**Calculated density and volume per atom of elemental crystals**

Calculated values of the density and volume per atom are given below for 17 elemental crystals. They were obtained with PBEsol+D3(BJ)+ATM, using GPAW 26.7.0.

```json
[
  {"crystal": "C (C2/m)", "density (g/cm³)": 2.4, "volume per atom (Å³)": 8.47},
  {"crystal": "Ni (fcc)", "density (g/cm³)": 9.5, "volume per atom (Å³)": 10.30},
  {"crystal": "Rh (fcc)", "density (g/cm³)": 12.8, "volume per atom (Å³)": 13.36},
  {"crystal": "Ir (hcp)", "density (g/cm³)": 23.0, "volume per atom (Å³)": 13.89},
  {"crystal": "Pd (fcc)", "density (g/cm³)": 12.4, "volume per atom (Å³)": 14.21},
  {"crystal": "Ti (hcp)", "density (g/cm³)": 5.0, "volume per atom (Å³)": 16.00},
  {"crystal": "Ag (fcc)", "density (g/cm³)": 11.1, "volume per atom (Å³)": 16.07},
  {"crystal": "Ag (hcp)", "density (g/cm³)": 11.1, "volume per atom (Å³)": 16.19},
  {"crystal": "Ga (Cmcm)", "density (g/cm³)": 6.0, "volume per atom (Å³)": 19.24},
  {"crystal": "Au (Pm-3m)", "density (g/cm³)": 16.9, "volume per atom (Å³)": 19.41},
  {"crystal": "Hf (fcc)", "density (g/cm³)": 14.1, "volume per atom (Å³)": 20.98},
  {"crystal": "Zr (hcp)", "density (g/cm³)": 7.0, "volume per atom (Å³)": 21.60},
  {"crystal": "In (hcp)", "density (g/cm³)": 7.8, "volume per atom (Å³)": 24.56},
  {"crystal": "Sb (fcc)", "density (g/cm³)": 8.1, "volume per atom (Å³)": 24.82},
  {"crystal": "Sb (hcp)", "density (g/cm³)": 8.1, "volume per atom (Å³)": 24.89},
  {"crystal": "Sn (Immm)", "density (g/cm³)": 7.9, "volume per atom (Å³)": 25.08},
  {"crystal": "Sb (R-3m)", "density (g/cm³)": 7.1, "volume per atom (Å³)": 28.51}
]
```

The density ranges from 2.4 g/cm³ for C to 23.0 g/cm³ for Ir. The volume per atom and the density do not appear to be related in any clear way for the crystals listed here. Dividing the mean atomic mass, in u, by the volume per atom, in Å³, and multiplying by 1.6605 gives the density in g/cm³. The crystals Ga and Au have nearly the same volume per atom (19.24 Å³ and 19.41 Å³), yet their densities differ clearly (6.0 g/cm³ and 16.9 g/cm³).